Calculations with PBEsol+U in SIESTA supplied the band gap, effective hole mass and mean nearest-neighbour distance shown here for 8 crystals of four elements.

```json
[
  {"crystal": "Zr2HfTiSe8 (I-42m)", "band gap (eV)": 0.4, "hole mass (mₑ)": 0.32, "mean nearest-neighbour distance (Å)": 2.583},
  {"crystal": "HfTiPb2O6 (R3m)", "band gap (eV)": 2.7, "hole mass (mₑ)": 0.54, "mean nearest-neighbour distance (Å)": 2.097},
  {"crystal": "HfTiPb2O6 (Imm2)", "band gap (eV)": 2.5, "hole mass (mₑ)": 0.48, "mean nearest-neighbour distance (Å)": 2.095},
  {"crystal": "TiSnPb2O6 (R3m)", "band gap (eV)": 2.5, "hole mass (mₑ)": 0.71, "mean nearest-neighbour distance (Å)": 2.092},
  {"crystal": "ScFeBi2O6 (R3)", "band gap (eV)": 2.0, "hole mass (mₑ)": 1.37, "mean nearest-neighbour distance (Å)": 2.086},
  {"crystal": "TiSnPb2O6 (Imm2)", "band gap (eV)": 2.4, "hole mass (mₑ)": 0.61, "mean nearest-neighbour distance (Å)": 2.086},
  {"crystal": "ScIn2Cu3O6 (P-3m1)", "band gap (eV)": 0.6, "hole mass (mₑ)": 5.31, "mean nearest-neighbour distance (Å)": 1.921},
  {"crystal": "LiLaV2O7 (I-4m2)", "band gap (eV)": 0.7, "hole mass (mₑ)": 1.34, "mean nearest-neighbour distance (Å)": 1.909}
]
```

ScIn2Cu3O6 has the largest effective hole mass in the table, at 5.31 mₑ, and Zr2HfTiSe8 the smallest, at 0.32 mₑ. Crystals with a larger mean nearest-neighbour distance mostly have a smaller effective hole mass, though there are exceptions. Consider HfTiPb2O6 (R3m) and HfTiPb2O6 (Imm2). Although the mean nearest-neighbour distance of HfTiPb2O6 (R3m) is larger (2.097 Å against 2.095 Å), its effective hole mass is larger: 0.54 mₑ against 0.48 mₑ. Of the entries, 5 contain titanium. Their mean effective hole mass is 0.53 mₑ, against 2.67 mₑ for the remainder.